This table contains calculated minimum direct gaps for 17 crystals that contain iodine. Method: PBE. Program: Elk 10.4.9. The mean atomic mass follows directly from the formula of each crystal and is not a result of the calculations.

| crystal | mean atomic mass (u) | minimum direct gap (eV) |
|---|---|---|
| PbIBr (P4/nmm) | 138.0 | 1.86 |
| BaI2 (fluorite) | 130.4 | 3.61 |
| CsInI2 (P-3m1) | 125.4 | 2.56 |
| AgI (zinc blende) | 117.4 | 1.34 |
| Ba2I2O (Cmmm) | 108.9 | 2.69 |
| NaAg3I4 (P-43m) | 106.8 | 1.80 |
| CsKI2 (P-3m1) | 106.5 | 3.77 |
| Cs2IF (R-3m) | 102.9 | 3.59 |
| CsNaI2 (P-3m1) | 102.4 | 3.54 |
| CsLiI2 (P-3m1) | 98.4 | 3.51 |
| KNa2SbI6 (P4/m) | 96.8 | 0.49 |
| CsRbICl (R3m) | 95.2 | 3.81 |
| NaBiI2F2 (P4mm) | 87.3 | 1.56 |
| CsKICl (R3m) | 83.6 | 3.80 |
| Zr2Fe2AsI (R3m) | 82.7 | 0.58 |
| KLiHI (P4mm) | 43.5 | 3.92 |
| Na6IBrO2 (P4/mmm) | 37.7 | 1.93 |

The data give no consistent trend of minimum direct gap with mean atomic mass.

Calculations of this kind do not show whether all of these crystals can be made. Some exist only on paper.